# Crystals that contain tin, calculated minimum direct gaps

For 9 crystals that contain tin, the minimum direct gaps were calculated with LDA in Quantum ESPRESSO 7.5. The values are given below. The crystal structures had been relaxed beforehand with PBE. The mean atomic mass requires no calculation beyond the formula.

```
crystal	mean atomic mass (u)	minimum direct gap (eV)
SnF2 (P4_12_12)	52.2	3.74
ZrHfGeSnO8 (I-4)	49.1	3.27
HfSnPb2O6 (R3m)	80.8	2.92
K2SnCl6 (Fm-3m)	45.5	2.17
CsSnPbI5 (Fmmm)	136.7	1.64
SnC (wurtzite)	65.4	0.86
SnO2 (Pbcn)	50.2	0.83
SnC (P6_3mc)	65.4	0.78
Sn3N4 (I-43d)	58.9	0.21
```

No tendency linking the mean atomic mass to the minimum direct gap can be made out from these values.

Whether each of these crystals can actually be made is not established by such calculations, and some are known only on paper.